Table of volume per atom, density and maximum atomic spin moment for crystals that contain chromium

The workflow computed volume per atom, density and maximum atomic spin moment for 16 crystals that contain chromium. It used PBEsol as the method and the unnamed code as the program. The results are collected in the following table. The mean atomic mass is fixed by the composition. The calculations play no part in it.

```
crystal       structure  volume per atom (Å³)  mean atomic mass (u)  density (g/cm³)  max. spin moment of an atom (μB)
LaCrBiO          P4/nmm                  20.8                103.97            8.304                               2.6
CrRh3        Cu3Au type                  13.1                 90.18           11.461                               1.6
LaCrAsO          P4/nmm                  17.8                 70.46            6.570                               2.0
Cr3RuAs4           P2/m                  15.5                 69.59            7.462                               2.5
CrBiO3              R3c                  11.6                 61.79            8.873                               2.4
HfCr4C5            R-3m                   9.0                 44.65            8.204                               1.2
Cs3Mn2CrF12        Amm2                  17.1                 43.81            4.255                               3.2
Y2MnCrO6          P-6m2                  12.2                 38.07            5.165                               3.1
Ti2Cr2MoN5          R3m                   9.1                 36.57            6.683                               2.1
Ti3CrMoN5          I4mm                   9.3                 36.16            6.491                               1.9
ZrTi2Cr2N5          R3m                   9.5                 36.10            6.331                               2.0
TiCrSiC3           P3m1                  11.3                 27.33            4.029                               1.4
CrF3               R-3c                  11.6                 27.25            3.913                               2.4
MnCrB4             Pmmm                   7.3                 25.03            5.658                               1.8
CrBO3              R-3c                   8.5                 22.16            4.312                               2.4
LiMg6CrO8        P4/mmm                   9.2                 20.80            3.766                               2.3
```

The largest volume per atom in the table is that of LaCrBiO, 20.8 Å³. The smallest is that of MnCrB4, 7.3 Å³. Crystals with a higher mean atomic mass mostly have a larger volume per atom as well.

HfCr4C5 and CrF3 are an example of an exception. Although the mean atomic mass of HfCr4C5 is higher, at 44.65 u against 27.25 u, its volume per atom is smaller, at 9.0 Å³ against 11.6 Å³. The mean volume per atom is 9.3 Å³ for the 3 crystals that contain nitrogen and 12.7 Å³ for all others. Compare HfCr4C5 with Cs3Mn2CrF12. Their mean atomic mass values, 44.65 u and 43.81 u, are nearly the same. Their volume per atom values, 9.0 Å³ and 17.1 Å³, are clearly different.